For 10 crystals that contain oxygen, the band gaps were computed with FLEUR MaX-R8.1 using WC. The values are collected in the table below. The structures used here are those obtained from a preceding relaxation with PBEsol. Unlike the other columns, the mean atomic mass requires no calculation, since it is fixed by the formula.

```
crystal             mean atomic mass (u)  band gap (eV)
GdLuO3 (P3m1)                      76.04            3.2
K2HgO2 (I4/mmm)                    62.16            2.2
CsZr2BiO6 (P4/mmm)                 62.03            2.0
Ba2ScTaO6 (P4/mmm)                 59.66            1.1
HfZnO3 (R-3)                       58.37            3.9
HfVCu2O4 (P4/mmm)                  52.56            0.0
MnCoAg2O4 (I-4m2)                  49.20            0.0
NbRuO4 (Cmmm)                      43.00            0.0
TiO2 (fluorite)                    26.62            1.1
Li2NiCuO4 (I-4m2)                  25.01            0.0
```

A larger band gap generally goes along with a higher mean atomic mass in this table. Counter to this trend, the band gap of TiO2 (1.1 eV) is larger than that of HfVCu2O4 (0.0 eV), and yet the mean atomic mass of TiO2 (26.62 u) is lower than that of HfVCu2O4 (52.56 u).